I ran PBE calculations in Quantum ESPRESSO for 6 crystals of space group P4mm that contain fluorine, and the table below gives the density, lattice parameter c and volume per atom that came out of them. The volumes from PBE are usually slightly larger than measured ones, and the densities correspondingly slightly too low.

| crystal | density (g/cm³) | c (Å) | volume per atom (Å³) |
|---|---|---|---|
| BaSrZn2N2F2 | 5.606 | 8.755 | 15.6 |
| NaBiCl2F2 | 5.130 | 6.791 | 18.4 |
| NaBiBr2F2 | 5.880 | 7.186 | 20.2 |
| NaBiI2F2 | 5.338 | 8.579 | 27.2 |
| CsRbClF | 3.177 | 7.164 | 35.6 |
| CsTlBrF | 4.779 | 7.357 | 37.9 |

The density and the volume per atom broadly run against each other here, so that a higher density usually comes with a smaller volume per atom. NaBiBr2F2 and BaSrZn2N2F2 go against the trend. With a density of 5.880 g/cm³, NaBiBr2F2 lies above BaSrZn2N2F2 at 5.606 g/cm³, while its volume per atom is larger, at 20.2 Å³ against 15.6 Å³. The higher density of NaBiBr2F2 compared with BaSrZn2N2F2, despite its larger volume per atom, comes down to atomic mass. Its atoms weigh 71.6 u on average, against 52.7 u for BaSrZn2N2F2, and since density is mean atomic mass over volume per atom, that is the whole explanation. NaBiBr2F2 comes out with the highest density in the table (5.880 g/cm³), and CsRbClF with the lowest density (3.177 g/cm³).